### Crystals of space group P4_12_12, calculated maximum atomic spin moment and lattice parameter a

The maximum atomic spin moment and lattice parameter a shown here for 6 crystals of space group P4_12_12 are calculated values. VASP was used, with PBE+U as the method. The mean atomic mass is derived from the formula of each crystal rather than calculated.

\begin{tabular}{lrrr}
\hline
crystal & max. spin moment of an atom (μB) & mean atomic mass (u) & a (Å) \\
\hline
NaFeO2 & 4.13 & 27.7 & 5.67 \\
EuPt2S3 & 6.74 & 106.4 & 6.82 \\
EuPt2Se3 & 6.75 & 129.8 & 7.07 \\
InCoO2 & 2.64 & 51.4 & 5.89 \\
VAgO2 & 1.89 & 47.7 & 5.86 \\
EuPt2SeS2 & 6.75 & 114.2 & 7.27 \\
\hline
\end{tabular}

Averaged over the 3 crystals that contain oxygen, the maximum atomic spin moment is 2.89 μB. For the remaining crystals, the average is 6.75 μB. Crystals with a larger maximum atomic spin moment tend to have a higher mean atomic mass as well. NaFeO2 and InCoO2 go against this. Although the maximum atomic spin moment of NaFeO2 (4.13 μB) is larger than that of InCoO2 (2.64 μB), a lower mean atomic mass is obtained for NaFeO2: 27.7 u against 51.4 u.